# Crystals of space group Pm-3m: calculated mean nearest-neighbour distance, Poisson's ratio, Young's modulus and bulk modulus

For 9 crystals of space group Pm-3m, the table lists the mean nearest-neighbour distance, Poisson's ratio, Young's modulus and bulk modulus as computed with SevenNet-l3i5. I ran all calculations in SevenNet.

| crystal | mean nearest-neighbour distance (Å) | Poisson's ratio | Young's modulus (GPa) | bulk modulus (GPa) |
|---|---|---|---|---|
| CoNi3Cu8 | 2.3540 | 0.4922 | 5.88 | 126 |
| Li12AgHg3 | 2.8111 | 0.3523 | 18.81 | 21 |
| Pt4Se3S | 2.6268 | 0.3889 | 91.95 | 138 |
| Co4N | 2.0174 | 0.3942 | 129.56 | 204 |
| Zn3CdO4 | 2.2392 | 0.3477 | 145.83 | 160 |
| Ce3ZrO8 | 2.2929 | 0.3226 | 199.88 | 188 |
| Cr3InN4 | 2.1661 | 0.3121 | 232.37 | 206 |
| Hf3VN4 | 2.2414 | 0.3360 | 280.80 | 285 |
| Hf3TiN4 | 2.2405 | 0.3008 | 325.24 | 272 |

I find the largest mean nearest-neighbour distance for Li12AgHg3 and the smallest for Co4N, at 2.8111 Å and 2.0174 Å respectively. I observe a tendency for the mean nearest-neighbour distance to decrease as the bulk modulus increases, with some exceptions. An exception is found for Hf3VN4 and Co4N: the bulk modulus of Hf3VN4 is higher (285 GPa against 204 GPa), yet its mean nearest-neighbour distance is larger (2.2414 Å against 2.0174 Å).